### Calculated mean nearest-neighbour distance and density of crystals of three elements

Calculated values (r2SCAN+D3(BJ), VASP 6.6.1) of the mean nearest-neighbour distance and density for 8 crystals of three elements follow.

```
crystal   structure  mean nearest-neighbour distance (Å)  density (g/cm³)
Ga2NiS4       P-3m1                                 2.26             4.01
Cu2SeBr2       Pmmm                                 2.35             4.60
Ti4SeS7        P3m1                                 2.43             3.48
In4SeS3        P3m1                                 2.55             4.83
HfTeS        P2_1/m                                 2.64             6.78
VMo3Te8          Pm                                 2.71             7.56
In2TeSe          P1                                 2.74             6.04
Ga2GeTe4       R-3m                                 2.74             6.31
```

On the whole, sorting by mean nearest-neighbour distance also sorts by density, with some departures. Compare In2TeSe with HfTeS: mean nearest-neighbour distance 2.74 Å against 2.64 Å, density 6.04 g/cm³ against 6.78 g/cm³. The mean nearest-neighbour distance of In2TeSe is larger, yet its density is lower.